# Values of Fermi velocity and maximum atomic spin moment for crystals of two elements

Each of the 7 crystals of two elements below is given with its Fermi velocity and maximum atomic spin moment. These were calculated with WC in SIESTA 5.4.2. The geometries come from an earlier relaxation with PBEsol.

| crystal | structure | mean Fermi velocity (×10⁵ m/s) | max. spin moment of an atom (μB) |
|---|---|---|---|
| CoCu | P4/nmm | 3.1 | 1.45 |
| Co3Pd | Imm2 | 3.4 | 1.74 |
| AlFe3 | Fm-3m | 2.6 | 2.33 |
| Fe3Si | Fm-3m | 2.7 | 2.46 |
| FeNi2 | CdI2 type | 3.7 | 2.48 |
| FeNi | CsCl type | 2.5 | 2.73 |
| CrSb | NiAs type | 5.0 | 2.95 |

In this table, the Fermi velocity does not clearly track the maximum atomic spin moment. The 4 crystals that contain iron have a mean maximum atomic spin moment of 2.50 μB. The rest average 2.05 μB.